Crystals of space group R3m: band gaps

This entry lists 7 crystals of space group R3m together with their band gaps, which I obtained from PBEsol calculations in CP2K 2026.2. The geometries come from an earlier relaxation with HSE06. The column with mean atomic mass is taken from the formula, not from any calculation.

```
crystal,band gap (eV),mean atomic mass (u)
KNbO3,2.428,36
RbNbO3,2.764,45
ZnAl4As4Se,1.479,55
AlCdAsS,1.098,62
Al3GaCd4As4S4,0.919,64
AlGa3Cd4As4S4,0.557,70
GaCdAsS,0.357,72
```

On the whole, the mean atomic mass is lower where the band gap is larger. Compare RbNbO3 with KNbO3: the first has the larger band gap (2.764 eV against 2.428 eV) and still the higher mean atomic mass (45 u against 36 u). I get a mean band gap of 0.733 eV for the 4 crystals that contain sulfur and 2.224 eV for the remaining ones. RbNbO3 has the largest band gap in the table, 2.764 eV, and GaCdAsS the smallest, 0.357 eV. PBEsol usually gives band gaps below the measured values.